# Crystals of space group P4mm that contain oxygen: formation energy and mean nearest-neighbour distance

Calculations with MACE-MPA-0+D3(BJ) in MACE gave the formation energy and mean nearest-neighbour distance listed here. The table holds 9 crystals of space group P4mm that contain oxygen. Mean atomic mass comes from the formula alone. No calculation is needed.

| crystal | formation energy (eV/atom) | mean atomic mass (u) | mean nearest-neighbour distance (Å) |
|---|---|---|---|
| SrCaTi2O6 | −3.35 | 31.94 | 2.048 |
| KNbO3 | −2.66 | 36.00 | 2.114 |
| SrCaZr2O6 | −3.39 | 40.61 | 2.136 |
| BaTiO3 | −3.32 | 46.64 | 2.097 |
| Ba2Sr2Zr3HfO12 | −3.49 | 54.70 | 2.253 |
| KLaHfSnO6 | −2.97 | 57.12 | 2.194 |
| SrCaHf2O6 | −3.56 | 58.07 | 2.139 |
| CdSnO2 | −1.16 | 65.78 | 2.210 |
| Bi2IBrO2 | −1.38 | 109.46 | 2.647 |

Bi2IBrO2 has the largest mean nearest-neighbour distance, at 2.647 Å. SrCaTi2O6 has the smallest, at 2.048 Å. There is a tendency here. A larger mean nearest-neighbour distance mostly means a higher mean atomic mass. Ba2Sr2Zr3HfO12 and SrCaHf2O6 are one exception. The mean nearest-neighbour distance of Ba2Sr2Zr3HfO12 is larger (2.253 Å against 2.139 Å). But its mean atomic mass is lower (54.70 u against 58.07 u). Consider SrCaTi2O6 2.048 Å, SrCaZr2O6 2.136 Å, SrCaHf2O6 2.139 Å. Here the mean nearest-neighbour distance increases with each step down the group.